Table of density, bulk modulus, Young's modulus and effective hole mass for crystals that contain selenium

This entry collects density, bulk modulus, Young's modulus and effective hole mass for 17 crystals that contain selenium. The values come from PBE+D3(BJ) calculations carried out in the unnamed plane-wave code.

```
crystal	structure	density (g/cm³)	bulk modulus (GPa)	Young's modulus (GPa)	hole mass (mₑ)
NbSeSBr2	Cm	4.9	26.20	39	1.664
GaIn3TeSe3	Cm	5.5	26.64	38	0.104
Sc2SeS2	P-3m1	2.9	28.07	14	1.172
ZnSnSe2	R3m	5.3	28.22	37	0.278
AlGaTeSe	P3m1	4.6	28.80	44	0.225
Al4TeSe2S	P3m1	3.5	30.33	46	0.312
Ga4TeSeS2	P3m1	4.7	31.25	49	0.260
Al4Se3S	P3m1	3.3	31.50	47	0.467
Sn2SeS3	P3m1	4.9	35.01	55	0.601
Hf2Se3S	P-3m1	7.3	36.63	65	0.292
Al2SeS2	P-3m1	3.0	36.90	52	0.628
ZrHf2Se2S4	C2/m	6.0	37.08	65	0.510
Zr2HfSe2S4	Cm	5.3	37.78	66	0.370
HfPtSe2S2	P2/m	7.7	38.04	55	0.508
MoTeSe	P-6m2	7.7	52.18	97	0.792
Mo3Se2S4	Cm	5.9	59.58	104	0.754
WSeS	P-6m2	8.8	61.50	113	0.797
```

Of the crystals listed, WSeS has the highest bulk modulus (61.50 GPa) and NbSeSBr2 the lowest (26.20 GPa). Crystals with a higher Young's modulus generally have a higher bulk modulus as well, though not without exception. NbSeSBr2 and Sc2SeS2 run against this trend. The Young's modulus of NbSeSBr2 is higher (39 GPa versus 14 GPa), while its bulk modulus is lower (26.20 GPa versus 28.07 GPa). Likewise, Hf2Se3S has a higher Young's modulus than HfPtSe2S2 (65 GPa and 55 GPa respectively), although its bulk modulus, 36.63 GPa, is lower than the 38.04 GPa found for HfPtSe2S2. Splitting the table, the 3 crystals that contain gallium give a mean bulk modulus of 28.90 GPa, while the others give 38.50 GPa.